The table below lists the electron affinity, band gap, mean nearest-neighbour distance and surface energy of 6 films that contain gallium, all calculated with PBEsol in VASP.

| crystal | crystal structure | film | electron affinity (eV) | band gap (eV) | mean nearest-neighbour distance (Å) | surface energy (J/m²) |
|---|---|---|---|---|---|---|
| Al2Ga3AsP4(010) | Cm | 5.8 Å | 5.1 | 0.318 | 2.348 | 0.933 |
| Ga3AsPN(010) | Cm | 5.5 Å | 4.7 | 0.630 | 2.076 | 0.843 |
| GaIn4As5(100) | I-4 | 19.0 Å | 4.0 | 0.701 | 2.575 | 0.789 |
| GaAgO2(11-20) | R-3m | 9.0 Å | 4.6 | 0.729 | 1.957 | 1.030 |
| AlGaIn2O6(11-20) | R-3 | 7.9 Å | 5.2 | 1.383 | 1.927 | 1.037 |
| ScAlGaN3(010) | Imm2 | 4.3 Å | 2.5 | 1.938 | 2.067 | 1.057 |

The surface energy and the band gap tend to rise together: a higher surface energy mostly goes with a larger band gap. One case running against this is Al2Ga3AsP4(010), whose surface energy (0.933 J/m²) exceeds that of GaIn4As5(100) (0.789 J/m²) while its band gap (0.318 eV) is smaller than that of GaIn4As5(100) (0.701 eV). Of the crystals listed, ScAlGaN3(010) has the largest band gap (1.938 eV) and Al2Ga3AsP4(010) the smallest (0.318 eV).